The mean nearest-neighbour distance, band gap and electron affinity of 8 sheets that contain chlorine were calculated with PBE+D3(BJ), using GPAW, and are collected in the table.

```
crystal                      form  mean nearest-neighbour distance (Å)  band gap (eV)  electron affinity (eV)
BeCl2                    2 layers                                2.251           5.84                   1.745
MgCl2                    4 layers                                2.502           5.73                   2.329
CaMg2Cl6             single layer                                2.531           5.56                   2.659
CdCl2     turned 180°, Cl over Cl                                2.650           3.82                   4.137
CuCl                     2 layers                                2.167           2.35                   3.419
Re3S4Cl              single layer                                2.376           1.50                   5.279
Li2ReCl6                 2 layers                                2.403           1.14                   5.317
CuTe2Cl              single layer                                2.434           0.84                   4.158
```

In this table the mean nearest-neighbour distance and the band gap show no clear relation. Of all the entries, CdCl2 has the largest mean nearest-neighbour distance, at 2.650 Å. The smallest is that of CuCl, at 2.167 Å.